The table below lists the work function and density of states near the Fermi level of 16 films that contain zinc, calculated with PBE in CP2K. The crystal structures were relaxed with PBEsol before these calculations.

| crystal | crystal structure | film | work function (eV) | DOS within 0.2 eV of the Fermi level (states/eV per atom) |
|---|---|---|---|---|
| ZnRu2Si(110) | P4/mmm | 6.2 Å | 4.790 | 1.0 |
| MnZn2Se3(001) | – | 8 Å, Zn at the surface | 4.538 | 0.3 |
| CaZnNiP2(100) | I-4m2 | 3.9 Å | 4.346 | 0.7 |
| TiZn2Pd(110) | P4/mmm | 6.4 Å | 4.412 | 0.8 |
| Nb5Zn6Cd9(111) | – | 12 Å, Zn at the surface | 3.814 | 0.8 |
| ZnNiSn2(10-10) | P-3m1 | 3.6 Å | 4.238 | 0.7 |
| ZnCdNF(11-20) | P3m1 | 10.2 Å | 4.505 | 0.1 |
| LiZn(110) | CsCl type | 17.2 Å | 3.395 | 0.3 |
| ZrHfZn(110) | I4mm | 11.4 Å | 4.227 | 1.0 |
| Li4Zn3Cd(111) | – | 14 Å, Cd at the surface | 3.820 | 0.4 |
| ZnGeAs2(11-20) | R3m | 6.0 Å | 5.087 | 0.4 |
| ZnGaNi2(110) | P4/mmm | 4.0 Å | 4.682 | 0.7 |
| MgZnAu2(110) | – | 9 Å, Zn at the surface | 4.658 | 0.4 |
| Zn2PdPt(110) | Pmmm | 8.7 Å | 4.867 | 0.3 |
| Nb9Zn2Sn(111) | – | 7 Å, Zn at the surface | 4.671 | 1.4 |
| Zr2ZnPd(110) | P4/mmm | 7.1 Å | 4.020 | 1.3 |

Between density of states near the Fermi level and work function, the table shows no evident trend. A mean work function of 4.046 eV holds for the 3 crystals that contain cadmium, against 4.456 eV for all others.